### Crystals of space group P4/mmm compared by minimum optical phonon frequency and volume per atom

For this exercise we calculated the minimum optical phonon frequency and volume per atom of 9 crystals of space group P4/mmm with PBEsol, using VASP, and collected the results in the table.

| crystal | min. optical phonon at Γ (cm⁻¹) | volume per atom (Å³) |
|---|---|---|
| HfGeO4 | -552 | 9.9 |
| Co3Cu | 147 | 10.6 |
| Co2RuMo | 147 | 12.0 |
| Mn2Al3Co | 158 | 12.2 |
| CsLiNb2O6 | -259 | 12.9 |
| ZnCo2Sn | 147 | 13.0 |
| W3MoO12 | -391 | 13.8 |
| BaSrHfSnO6 | 49 | 13.9 |
| K4HF3 | 62 | 19.3 |

We looked for a link between the volume per atom and the minimum optical phonon frequency in this table and found none that is clear. The volume per atom ranges from 9.9 Å³ for HfGeO4 to 19.3 Å³ for K4HF3. Look for negative entries in the phonon table. By convention these are imaginary frequencies, and an imaginary frequency tells us that the structure is not stable as given.